### Distance to the site's neighbours and change in volume per atom, calculated for point defects in crystals that contain chlorine

For 9 point defects in crystals that contain chlorine, distance to the site's neighbours and change in volume per atom were calculated with r2SCAN in GPAW 26.7.0, and the table gives the results.

```json
[
  {"crystal": "CaHClO", "crystal structure": "P6_3mc", "defect": "25% P", "mean distance to neighbours (Å)": 1.4115, "change in volume (%)": 11.8},
  {"crystal": "CsClO3", "crystal structure": "P2_1/m", "defect": "25% Se", "mean distance to neighbours (Å)": 1.6637, "change in volume (%)": 1.1},
  {"crystal": "CaH2CClO3", "crystal structure": "C2/m", "defect": "Te-doped, cell of 32 atoms", "mean distance to neighbours (Å)": 2.3395, "change in volume (%)": 4.1},
  {"crystal": "YH2Cl", "crystal structure": "P6/mmm", "defect": "25% Se", "mean distance to neighbours (Å)": 2.6868, "change in volume (%)": 1.7},
  {"crystal": "AgCl", "crystal structure": "rock salt", "defect": "25% Mg", "mean distance to neighbours (Å)": 2.7990, "change in volume (%)": 2.7},
  {"crystal": "Ca2AsCl", "crystal structure": "P3m1", "defect": "Se-doped, cell of 36 atoms", "mean distance to neighbours (Å)": 2.8692, "change in volume (%)": -0.1},
  {"crystal": "CsCl", "crystal structure": "rock salt", "defect": "Ba-doped, cell of 32 atoms", "mean distance to neighbours (Å)": 3.1494, "change in volume (%)": -1.6},
  {"crystal": "RbCl", "crystal structure": "R-3m", "defect": "25% Ba, +1% biaxial strain in the (111) plane", "mean distance to neighbours (Å)": 3.4392, "change in volume (%)": -0.3},
  {"crystal": "Cs2SnCl6", "crystal structure": "Fm-3m", "defect": "25% Ba", "mean distance to neighbours (Å)": 3.5449, "change in volume (%)": -3.9}
]
```

Where the change in volume per atom is larger, the distance to the site's neighbours is mostly smaller. An exception is AgCl with 25% Mg. Its change in volume per atom, 2.7 %, is larger than that of CsClO3 with 25% Se, 1.1 %, but its distance to the site's neighbours, 2.7990 Å, is larger than the 1.6637 Å of CsClO3 with 25% Se.